Using UPET, PET-OMat-S calculations were carried out for 12 point defects in crystals that contain platinum. The table holds their calculated distance to the site's neighbours and change in volume per atom.

```
crystal	crystal structure	defect	mean distance to neighbours (Å)	change in volume (%)
Pt	fcc	12.5% Ni	2.775	-3.32
MgPd2Pt5	I4/mmm	Ni-doped, cell of 32 atoms	2.768	-0.75
PtSi	Pnma	6.25% Cu	2.649	-0.54
PdPtTeS	Pmm2	12.5% Sb	2.573	-0.24
Mn3Ni8Pt	P4/mmm	6.25% Co	2.527	0.03
Ti2Ga2PtRh	P-6m2	16.7% Nb	2.871	0.66
TiPt3	Cmmm	12.5% Zr, −0.5% biaxial strain in the (110) plane	2.814	0.70
BaPtSb	P-6m2	Pb-doped, cell of 24 atoms	2.757	0.85
PtSe	P4_2/mmc	Sb-doped, cell of 32 atoms	2.546	1.33
NiPtSi2	Pmn2_1	Zn-doped, cell of 32 atoms	2.676	1.54
Pt3SiGe	Cmcm	Sb-doped, cell of 30 atoms	2.687	1.58
NiPt3Si4	Pm	25% Sb	2.777	9.33
```

Sorting by the change in volume per atom did not bring the distance to the site's neighbours into any clear order here. Of all entries, Ti2Ga2PtRh with 16.7% Nb gave the largest distance to the site's neighbours (2.871 Å) and Mn3Ni8Pt with 6.25% Co the smallest (2.527 Å).